Volume per atom and lattice parameter b of crystals of space group Pmmm that contain silver

For 6 crystals of space group Pmmm that contain silver we calculated the volume per atom and lattice parameter b with PBE, using Quantum ESPRESSO, and the results are collected in the following table. The column with the mean atomic mass needs no calculation, since the formula fixes it.

```
crystal      volume per atom (Å³)  b (Å)  mean atomic mass (u)
CoCu2Ag                     13.22  3.452                 73.47
GaNi2Cu2Ag3                 14.16  4.049                 79.73
AlCuAgPt                    14.77  3.904                 98.37
CoAgW2                      14.89  3.980                133.62
TaCuAgPt                    16.16  4.690                136.86
Ba2LaAg3O7                  16.46  4.241                 65.32
```

On the whole, the lattice parameter b goes up with the volume per atom: where the volume per atom is larger, the lattice parameter b tends to be larger too. Not every pair fits. AlCuAgPt has a volume per atom of 14.77 Å³ and GaNi2Cu2Ag3 one of 14.16 Å³, so the volume per atom of AlCuAgPt is larger, but the lattice parameter b of AlCuAgPt is smaller: 3.904 Å, compared with 4.049 Å for GaNi2Cu2Ag3. The lattice parameter b spans from 3.452 Å for CoCu2Ag to 4.690 Å for TaCuAgPt.